The transverse speed of sound, elastic constant C33, volume per atom and minimum optical phonon frequency of crystals that contain gallium from calculation

The table below gives the transverse speed of sound, elastic constant C33, volume per atom and minimum optical phonon frequency for 9 crystals that contain gallium, all of them calculated with SevenNet-0 in SevenNet.

| crystal | structure | transverse speed of sound (km/s) | C33 (GPa) | volume per atom (Å³) | min. optical phonon at Γ (cm⁻¹) |
|---|---|---|---|---|---|
| BaAlGaH2O3 | P-62c | 2.68 | 101.4 | 13.367 | -301 |
| YGa4N5 | R-3m | 3.27 | 390.8 | 10.815 | -129 |
| GaIn6P7 | R3m | 2.54 | 102.6 | 25.621 | 32 |
| Al2Ga5As6P | R3m | 2.54 | 110.1 | 23.243 | 32 |
| Zn2Ga2O5 | P6_3/mmc | 2.83 | 266.8 | 11.384 | 35 |
| AlGa3In2P6 | P3m1 | 2.68 | 122.0 | 22.593 | 37 |
| NbGa10Mo | R-3 | 1.22 | 155.3 | 16.498 | 40 |
| Sc2GaInSe6 | R3 | 1.72 | 89.1 | 24.570 | 41 |
| GaAlAs2 | R3m | 2.64 | 111.4 | 23.642 | 76 |

At 3.27 km/s, the transverse speed of sound of YGa4N5 is the highest in the table. The lowest transverse speed of sound, 1.22 km/s, belongs to NbGa10Mo. On the whole, the transverse speed of sound falls as the volume per atom rises: where the volume per atom is larger, the transverse speed of sound is mostly lower. The trend breaks down for GaAlAs2 relative to NbGa10Mo. Its volume per atom is larger, at 23.642 Å³ against 16.498 Å³, but its transverse speed of sound is higher, at 2.64 km/s against 1.22 km/s. I follow the usual convention of reporting imaginary phonon frequencies as negative values. A structure with such a frequency is not stable in this form. I note that such calculations cannot tell whether each of these crystals can actually be made, and some exist only as hypothetical structures.